We report the maximum atomic spin moment, work function and mean nearest-neighbour distance of 7 films with (110) faces that contain nickel. The values were obtained from PBEsol calculations in GPAW 26.7.0.

\begin{tabular}{lrrrrr}
\hline
crystal & crystal structure & film & max. spin moment of an atom (μB) & work function (eV) & mean nearest-neighbour distance (Å) \\
\hline
Mg3Ni2O5(110) & – & 7 Å, Ni at the surface & 1.482 & 5.6 & 2.0202 \\
Ni(110) & fcc & 3.7 Å & 0.814 & 4.6 & 2.3206 \\
Ni3Pt(110) & P4/mmm & 3.7 Å & 0.799 & 5.4 & 2.3705 \\
Fe5Ni2(110) & – & 14 Å, Ni at the surface & 2.462 & 4.9 & 2.3935 \\
Co2NiGe(110) & Heusler & 7.9 Å & 1.102 & 4.9 & 2.3990 \\
FeNi(110) & P4/mmm & 3.5 Å & 2.806 & 4.7 & 2.4012 \\
MnNi(110) & CsCl type & 4.1 Å & 3.529 & 4.6 & 2.4112 \\
\hline
\end{tabular}

A larger mean nearest-neighbour distance generally goes with a larger maximum atomic spin moment, although not in every case. The tendency does not hold for Ni3Pt(110) and Mg3Ni2O5(110). Although Ni3Pt(110) has a larger mean nearest-neighbour distance, 2.3705 Å compared with 2.0202 Å, its maximum atomic spin moment of 0.799 μB is smaller than the 1.482 μB of Mg3Ni2O5(110). Of all crystals listed, MnNi(110) has the largest mean nearest-neighbour distance (2.4112 Å), while Mg3Ni2O5(110) has the smallest mean nearest-neighbour distance (2.0202 Å). The mean nearest-neighbour distance is almost equal for Fe5Ni2(110) (2.3935 Å) and Co2NiGe(110) (2.3990 Å), whereas the maximum atomic spin moment is 2.462 μB and 1.102 μB, respectively.